A comparison of formation energy and minimum direct gap across crystals of space group Immm

This table summarises the formation energy and minimum direct gap of 13 crystals of space group Immm. The values are not measured but were calculated with PBEsol in Quantum ESPRESSO 7.5. The mean atomic mass given in the table is not a result of the calculations but follows directly from the formula.

| crystal | mean atomic mass (u) | formation energy (eV/atom) | minimum direct gap (eV) |
|---|---|---|---|
| Y2Sc2InN5 | 45 | −1.507 | 0.598 |
| Sc4InN5 | 36 | −1.637 | 0.736 |
| Pb5SeS4 | 124 | −0.556 | 0.173 |
| Hf3SnO8 | 65 | −3.130 | 2.715 |
| K2TiO3 | 29 | −2.152 | 1.519 |
| MgZnCd2F8 | 39 | −2.508 | 3.502 |
| Ca2MgO3 | 25 | −2.894 | 4.255 |
| Mg5Zn2O7 | 26 | −2.384 | 2.765 |
| Cs3HF2 | 73 | −1.865 | 3.353 |
| ZrSi2SnO8 | 33 | −2.541 | 2.420 |
| Pb3Se2S | 135 | −0.543 | 0.163 |
| TiSi2SnO8 | 29 | −2.515 | 1.932 |
| YSc2Al2N5 | 30 | −1.555 | 0.743 |

The formation energy ranges from −3.130 eV/atom for Hf3SnO8 to −0.543 eV/atom for Pb3Se2S. The minimum direct gap and the formation energy move in opposite directions in most cases, though not in every pair of crystals. One departure concerns Cs3HF2 and TiSi2SnO8. With a minimum direct gap of 3.353 eV, Cs3HF2 exceeds TiSi2SnO8 (1.932 eV), while its formation energy, at −1.865 eV/atom, is higher than that of TiSi2SnO8, at −2.515 eV/atom.